The density and mean nearest-neighbour distance of crystals that contain ruthenium, as calculated

The following table holds calculated values of the density and mean nearest-neighbour distance for 15 crystals that contain ruthenium. The calculations were done with PBEsol in VASP 6.6.1. The column with the mean atomic mass is given by the formula alone and is not a calculated result.

| crystal | structure | density (g/cm³) | mean atomic mass (u) | mean nearest-neighbour distance (Å) |
|---|---|---|---|---|
| Ca3Ru2 | P4_132 | 5.0 | 64 | 2.852 |
| NbRu3 | Cu3Au type | 11.5 | 99 | 2.722 |
| Ru2Pb3 | P-4c2 | 13.2 | 165 | 2.664 |
| TiNbRu4 | F-43m | 10.1 | 91 | 2.654 |
| RhRu7 | P-6m2 | 12.6 | 101 | 2.625 |
| Al5Ru3Mo3 | Cm | 7.6 | 66 | 2.590 |
| GaCuRu | I4mm | 10.0 | 78 | 2.534 |
| Al2NiCuRu2 | P4mm | 8.4 | 63 | 2.520 |
| NiRuSi2 | P2_1 | 7.5 | 54 | 2.367 |
| CaRuPbBiO6 | F-43m | 7.5 | 65 | 2.161 |
| BaRuO3 | cubic perovskite | 7.5 | 57 | 2.158 |
| ZrRu2Pb3O9 | Cmmm | 9.1 | 71 | 2.117 |
| LiScRu2O6 | I-42m | 5.4 | 35 | 1.986 |
| RuPbO4 | P-42_1m | 8.3 | 62 | 1.968 |
| Sc3RuC4 | Immm | 5.2 | 35 | 1.874 |

A tendency can be seen for the mean atomic mass to be higher where the density is higher. This does not hold for NiRuSi2 and Ca3Ru2. The density of NiRuSi2 is higher (7.5 g/cm³ against 5.0 g/cm³), but its mean atomic mass is lower, at 54 u against 64 u. Although the atoms of Ca3Ru2 are heavier, it is the less dense of the two because they take up more room, with a volume per atom of 21.296 Å³ against 11.962 Å³ for NiRuSi2. Density is the mean atomic mass divided by the volume per atom, so the larger volume outweighs the extra mass. The density ranges from 5.0 g/cm³ for Ca3Ru2 to 13.2 g/cm³ for Ru2Pb3.

It cannot be concluded from these calculations that all of the crystals can be made. Some of them have so far existed only on paper.